I ran PBEsol calculations in VASP for 8 point defects in crystals that contain selenium and collected their outward shift of the neighbours and gap between filled and empty levels in the table below.

| crystal | crystal structure | defect | mean outward shift of neighbours (Å) | gap between filled and empty levels (eV) |
|---|---|---|---|---|
| KFeSe2 | C2/c | Fe vacancy, cell of 31 atoms | -0.169 | 0.1 |
| Mg2SeS | Cm | Mg vacancy (site 6 of 6), cell of 35 atoms | -0.281 | 1.5 |
| Sn4Se5S3 | Cm | Se-on-Sn antisite (next to 3 S and 3 Se), cell of 24 atoms | -0.033 | 0.2 |
| Zn3HgTe2Se2 | Pmm2 | Zn-on-Hg antisite, cell of 32 atoms | -0.158 | 0.4 |
| InBiSe3 | – | In vacancy, sheet, cell of 19 atoms | 0.240 | 0.0 |
| Mg2TeSe | Pmn2_1 | Se-on-Te antisite, cell of 32 atoms | -0.171 | 1.9 |
| AlInCu2Se4 | I-4 | Al-on-Cu antisite (site 2 of 2), cell of 32 atoms | 0.031 | 0.0 |
| Zn3Te2Se | I-4m2 | Zn vacancy (next to 2 Se and 2 Te), cell of 29 atoms | -0.151 | 0.0 |

A close match in outward shift of the neighbours does not mean a close match in gap between filled and empty levels. The Fe vacancy in KFeSe2 (-0.169 Å) and the Se-on-Te antisite in Mg2TeSe (-0.171 Å) show this, with gaps between filled and empty levels of 0.1 eV and 1.9 eV. In general, a larger outward shift of the neighbours goes with a smaller gap between filled and empty levels in this set, with some exceptions. One exception is the Se-on-Sn antisite in Sn4Se5S3: its outward shift of the neighbours is larger than that of the Fe vacancy in KFeSe2 (-0.033 Å against -0.169 Å), yet its gap between filled and empty levels is larger (0.2 eV against 0.1 eV).